### Computed maximum atomic spin moment and density of states near the Fermi level, crystals that contain copper

For 13 crystals that contain copper, the maximum atomic spin moment and density of states near the Fermi level below were calculated with WC in SIESTA. Before these calculations, the crystal structures were relaxed with PBE.

```
crystal     structure  max. spin moment of an atom (μB)  DOS within 0.2 eV of the Fermi level (states/eV per atom)
MnCu2SnS4       I-42m                               4.2                                                       0.11
MnCuP          P4/nmm                               3.0                                                       0.27
Fe2Ni5Cu3      P4/mmm                               2.9                                                       1.02
Fe5CuPt2         Cmmm                               2.8                                                       0.80
Fe4Ni2Cu         R-3m                               2.8                                                       1.04
CoNi2Cu2       I4/mmm                               1.7                                                       1.34
Co3Cu5Ru2       P-6m2                               1.4                                                       0.83
Al2CoCuRu2       Cmmm                               1.2                                                       0.83
AlCoCu           P3m1                               1.1                                                       0.89
Al2CoCu           R3m                               1.1                                                       0.77
CdCuC2O6          R-3                               0.6                                                       0.47
Mg2CuO3          Immm                               0.5                                                       0.53
TaCo2Cu        P4/mmm                               0.0                                                       0.65
```

At 4.2 μB, the maximum atomic spin moment of MnCu2SnS4 is the largest. At 0.0 μB, that of TaCo2Cu is the smallest. The density of states near the Fermi level gives no clear guide to the maximum atomic spin moment here. The 3 crystals that contain iron have a mean maximum atomic spin moment of 2.8 μB, the others one of 1.5 μB.